In this example we computed the minimum direct gap and surface energy of 8 films that contain magnesium. Every calculation used PBEsol and was run in Quantum ESPRESSO 7.5.

<table>
<tr><th>crystal</th><th>crystal structure</th><th>film</th><th>minimum direct gap (eV)</th><th>surface energy (J/m²)</th></tr>
<tr><td>Mg2ZnCdO4(11-20)</td><td>R-3m</td><td>7.7 Å</td><td>0.51</td><td>1.7</td></tr>
<tr><td>MgSiO3(001)</td><td>C2/m</td><td>11.0 Å</td><td>2.73</td><td>1.6</td></tr>
<tr><td>MgO(10-10)</td><td>wurtzite</td><td>11.4 Å</td><td>3.03</td><td>1.4</td></tr>
<tr><td>CaMgSi(010)</td><td>Pnma</td><td>8.8 Å</td><td>0.37</td><td>1.1</td></tr>
<tr><td>Mg5ZnO6(010)</td><td>Cmmm</td><td>19.0 Å</td><td>3.48</td><td>1.0</td></tr>
<tr><td>CaMg2Bi2(11-20)</td><td>P-3m1</td><td>9.5 Å</td><td>0.62</td><td>0.6</td></tr>
<tr><td>Sr2MgB2S6(100)</td><td>C2/m</td><td>9.7 Å</td><td>1.60</td><td>0.5</td></tr>
<tr><td>MgZnCdTe3(10-10)</td><td>P6_3mc</td><td>3.9 Å</td><td>2.02</td><td>0.3</td></tr>
</table>

Sorting the crystals by surface energy did not put the minimum direct gap in any clear order. It was also useful to average by group. For the 4 crystals that contain oxygen, the mean surface energy came to 1.4 J/m², compared with 0.6 J/m² for the remaining crystals. The highest surface energy in the table belonged to Mg2ZnCdO4(11-20), with 1.7 J/m², and the lowest to MgZnCdTe3(10-10), with 0.3 J/m².